The values in the table are computed ones: the electron affinity and band gap of 6 sheets that contain oxygen, from LDA runs in SIESTA. Before these calculations, the structures had already been relaxed with rev-vdW-DF2.

| crystal | form | electron affinity (eV) | band gap (eV) |
|---|---|---|---|
| GeSiO3 | single layer | 1.74 | 4.3 |
| HfSnO3 | 2 layers | 2.57 | 2.6 |
| PbC2O4 | 2 layers | 3.06 | 2.8 |
| SnO | 4 layers | 3.91 | 0.4 |
| WO2F2 | 2 layers | 6.53 | 2.3 |
| NiPO3 | 2 layers | 6.95 | 0.3 |

If you compare two crystals from the table, the one with the larger band gap usually has the smaller electron affinity. Compare PbC2O4 with HfSnO3. Although PbC2O4 has a larger band gap (2.8 eV versus 2.6 eV), its electron affinity is larger (3.06 eV versus 2.57 eV). Among these crystals, GeSiO3 has the smallest electron affinity, 1.74 eV, while NiPO3 has the largest electron affinity, 6.95 eV.